Table: band gaps for crystals of space group P-4m2

I calculated the band gaps of 12 crystals of space group P-4m2 with AM05 in Elk. The results are in the table. The crystal structures had been relaxed with PBEsol before these calculations. The mean atomic masses are taken from the formulas and were not calculated.

```
crystal  mean atomic mass (u)  band gap (eV)
GaInSb2                   107           0.00
Ga2SbAs                    84           0.00
GaInAs2                    84           0.00
In2SbAs                   107           0.00
CuAgCl2                    61           0.43
Cd2TeS                     96           0.52
ZnCdTe2                   108           0.93
GaInP2                     62           0.99
Ga2AsP                     61           1.11
InAlN2                     42           1.17
Ga3InP4                    56           1.37
TaInO4                     60           2.73
```

- On the whole, the band gap is smaller where the mean atomic mass is higher.
- Compare ZnCdTe2 with Ga2SbAs: mean atomic mass 108 u against 84 u, band gap 0.93 eV against 0.00 eV. The mean atomic mass of ZnCdTe2 is higher, and still its band gap is larger.
- For the 3 crystals that contain antimony, the band gap averages 0.00 eV. The remaining crystals average 1.03 eV.